## Fermi velocity and lattice parameter a for a set of crystals with the rock-salt structure

SCAN calculations performed in GPAW provide the Fermi velocity and lattice parameter a of the 12 crystals with the rock-salt structure collected here.

```
crystal  mean Fermi velocity (×10⁵ m/s)  a (Å)
SnSb                              13.72   6.11
TaN                               10.66   4.38
MgSn                              10.31   5.91
InTe                              10.26   6.19
ZrN                               10.45   4.57
AgF                                1.58   4.91
SnP                               14.06   5.55
LaS                                7.47   5.89
YS                                 8.94   5.52
HfN                               11.22   4.51
InAs                               8.54   5.66
AlAs                               7.66   5.26
```

Among these crystals, InTe has the largest lattice parameter a (6.19 Å) and TaN the smallest lattice parameter a (4.38 Å). Lattice parameter a and Fermi velocity do not appear to be related in any clear way here. A similar lattice parameter a does not imply a similar Fermi velocity: SnP and YS agree closely in lattice parameter a (5.55 Å and 5.52 Å), yet their Fermi velocities are 14.06 ×10⁵ m/s and 8.94 ×10⁵ m/s. For the crystals that contain nitrogen, 3 in number, the lattice parameter a averages 4.49 Å. The others average 5.67 Å.